Calculations with PBE in VASP 6.6.1 supply the formation energy, band gap and mean nearest-neighbour distance of 7 crystals of space group R3m that contain vanadium, and these values make up the table below. The band gaps obtained with PBE usually fall below the measured values.

```
crystal,formation energy (eV/atom),band gap (eV),mean nearest-neighbour distance (Å)
Hf2TaNbV8,-0.02,0.000,2.6705
HfVCN,-1.03,0.000,2.1588
TiTaVC,-0.31,0.000,2.3164
VTlC2,0.94,0.264,1.9796
VGaC2,0.36,0.514,1.9163
VInC2,0.61,0.627,1.9600
VAlC2,0.10,0.831,1.9049
```

A larger band gap is generally accompanied by a smaller mean nearest-neighbour distance in this table. Consider, as a counterexample, VInC2 and VGaC2. The band gap is 0.627 eV for VInC2 and 0.514 eV for VGaC2, whereas the mean nearest-neighbour distance is 1.9600 Å and 1.9163 Å, so the mean nearest-neighbour distance of VInC2 is larger despite its larger band gap. Along VAlC2 0.831 eV, VGaC2 0.514 eV, VInC2 0.627 eV, VTlC2 0.264 eV, where one element is replaced by the next one down its group, the band gap follows no steady direction.